Calculations with PBEsol in Quantum ESPRESSO supply the formation energy and elastic constant C44 of the 8 crystals that contain carbon shown below.

```
crystal   structure  formation energy (eV/atom)  C44 (GPa)
Ta3AlC        Pm-3m                     −0.1392         12
NbC         WC type                     −0.2139         46
Al2TeC        P-4m2                     −0.0207         48
Nb6C5N        P-31m                     −0.6859         93
Cr4CN3        Pm-3m                     −0.3774         95
Ti2C          Fd-3m                     −0.7242        121
ZrVC2        P4/mmm                     −0.5110        163
HfTaNbC3       I4mm                     −0.7841        183
```

Crystals with a higher elastic constant C44 tend, on the whole, to have a lower formation energy. An exception is found in Al2TeC and Ta3AlC. The elastic constant C44 of Al2TeC is higher (48 GPa against 12 GPa), but its formation energy, at −0.0207 eV/atom, is higher than that of Ta3AlC, at −0.1392 eV/atom.